Listed here are 7 crystals of space group Pmm2 together with their bulk modulus and shear modulus, which were obtained from rigid-ion Morse calculations in LAMMPS. The mean atomic mass is not a calculated result but follows directly from the chemical formula.

```
crystal,bulk modulus (GPa),mean atomic mass (u),shear modulus (GPa)
MgZnO2,136,30,33.82
Ca2ZrSnO6,150,39,75.27
BaSrZrSnO6,166,53,96.50
BaCaZr2O6,170,46,93.43
Zr4TiSn3O16,240,43,114.68
Zr4Ti3SnO16,243,37,112.13
TiSi2Ge4SnO16,269,32,136.39
```

Across the table, the shear modulus ranges from 33.82 GPa for MgZnO2 to 136.39 GPa for TiSi2Ge4SnO16. Crystals with a higher bulk modulus tend to have a higher shear modulus as well. This does not hold for BaCaZr2O6 compared with BaSrZrSnO6. With a higher bulk modulus, 170 GPa versus 166 GPa, BaCaZr2O6 nonetheless has a lower shear modulus, 93.43 GPa versus 96.50 GPa. Splitting the table into the 3 crystals that contain titanium and the rest gives mean values of shear modulus of 121.07 GPa and 74.75 GPa, respectively.